The table lists the mean nearest-neighbour distance, formation energy and density of 17 crystals of three elements, calculated with LDA in SIESTA.

```
crystal,structure,mean nearest-neighbour distance (Å),formation energy (eV/atom),density (g/cm³)
SnSeS,P2_1/m,2.635,-0.4891,5.5
GaInTe2,I222,2.853,-0.2303,6.6
W4Se5S3,P3m1,2.476,-0.7857,9.2
Ni2SeS,P3m1,2.185,-0.2927,6.0
VAu4O4,I-42m,1.940,-0.8748,11.5
WMo3Se8,P-6m2,2.529,-0.6818,7.8
CaZn4Cu,Cmmm,2.576,-0.2309,6.6
TiMoC,R3m,2.083,-0.4883,7.0
Ga4Bi3Sb,P-43m,2.683,0.0064,7.0
Rb3AuGe4,Pmmn,2.855,-0.3067,5.1
Ir4SiGe3,Pm,2.449,-0.3909,14.1
Sc2AlN3,P2_1/m,2.120,-2.2578,4.4
Cu3PS4,I-42m,2.154,-0.3768,4.4
Zn2BiBr,P3m1,2.660,0.0108,5.9
Ag2AuSn,P3m1,2.865,0.0811,12.0
TaNbP2,C2,2.498,-1.0880,9.1
Ta3NbO10,Pm,1.917,-3.2032,7.0
```

As a tendency, crystals whose mean nearest-neighbour distance is larger also have a higher formation energy. A counterexample is SnSeS, whose mean nearest-neighbour distance of 2.635 Å is larger than the 2.185 Å of Ni2SeS, while its formation energy, -0.4891 eV/atom, is lower than the -0.2927 eV/atom found for Ni2SeS. TaNbP2 likewise departs from the trend. With a larger mean nearest-neighbour distance than TiMoC (2.498 Å against 2.083 Å), it has a formation energy that is lower, -1.0880 eV/atom against -0.4883 eV/atom. Of the crystals listed, Ag2AuSn has the largest mean nearest-neighbour distance, at 2.865 Å, and Ta3NbO10 the smallest mean nearest-neighbour distance, at 1.917 Å. The mean nearest-neighbour distance hardly separates Sc2AlN3 from Cu3PS4, at 2.120 Å and 2.154 Å, while the formation energy does, at -2.2578 eV/atom and -0.3768 eV/atom.